### Surface energy and mean nearest-neighbour distance computed for films with (100) faces that contain palladium

The table listed the surface energy and mean nearest-neighbour distance of 12 films with (100) faces that contain palladium, calculated with r2SCAN in VASP.

| crystal | crystal structure | film | surface energy (J/m²) | mean nearest-neighbour distance (Å) |
|---|---|---|---|---|
| Pd8Mo(100) | I4/mmm | 8.2 Å | 1.887 | 2.676 |
| CoNiPdSi6(100) | Imm2 | 5.7 Å | 1.453 | 2.314 |
| CaPd2As2(100) | I4/mmm | 6.4 Å | 0.898 | 2.582 |
| NiPdSiGe(100) | Pmn2_1 | 8.3 Å | 1.443 | 2.330 |
| LaPd2Ge2(100) | I4/mmm | 6.5 Å | 1.321 | 2.618 |
| AgAu3Pd2(100) | C2/m | 4.6 Å | 1.110 | 2.806 |
| SrPd2As2(100) | I4/mmm | 6.5 Å | 0.877 | 2.624 |
| Ni4Pd(100) | C2/m | 10.8 Å | 2.028 | 2.427 |
| Y2Pd2Pb(100) | P4/mbm | 7.7 Å | 1.239 | 2.867 |
| NiPdSi2(100) | P2_1 | 4.5 Å | 0.833 | 2.380 |
| PdPtSi(100) | I-4m2 | 10.1 Å | 1.361 | 2.424 |
| CaPd2Ge2(100) | I4/mmm | 8.5 Å | 1.083 | 2.584 |

Ni4Pd(100) showed the highest surface energy in the table (2.028 J/m²), while the lowest surface energy, 0.833 J/m², was found for NiPdSi2(100). The surface energy of a crystal here gave no useful indication of its mean nearest-neighbour distance.